The table lists the calculated transverse speed of sound and lattice parameter a of 13 crystals of the Cu3Au type, obtained with PBE in Quantum ESPRESSO 7.5.

<table>
<tr><th>crystal</th><th>transverse speed of sound (km/s)</th><th>a (Å)</th></tr>
<tr><td>ScSi3</td><td>3.58</td><td>3.97</td></tr>
<tr><td>LiCd3</td><td>1.37</td><td>4.36</td></tr>
<tr><td>LaPb3</td><td>1.43</td><td>4.98</td></tr>
<tr><td>Al3Rh</td><td>2.90</td><td>3.87</td></tr>
<tr><td>Co3Ag</td><td>2.91</td><td>3.70</td></tr>
<tr><td>YTl3</td><td>1.23</td><td>4.77</td></tr>
<tr><td>ScIn3</td><td>1.78</td><td>4.54</td></tr>
<tr><td>FePt3</td><td>2.19</td><td>3.91</td></tr>
<tr><td>Pd3Sn</td><td>2.29</td><td>4.04</td></tr>
<tr><td>NiPd3</td><td>2.31</td><td>3.86</td></tr>
<tr><td>CaPb3</td><td>1.32</td><td>4.96</td></tr>
<tr><td>Ni3Au</td><td>2.38</td><td>3.70</td></tr>
<tr><td>HfIr3</td><td>2.78</td><td>3.96</td></tr>
</table>

Where the lattice parameter a is larger, the transverse speed of sound is mostly lower. One exception is ScSi3, whose lattice parameter a (3.97 Å) is larger than that of NiPd3 (3.86 Å) while its transverse speed of sound (3.58 km/s) is higher than that of NiPd3 (2.31 km/s). Of all entries, ScSi3 has the highest transverse speed of sound and YTl3 the lowest transverse speed of sound, with 3.58 km/s and 1.23 km/s.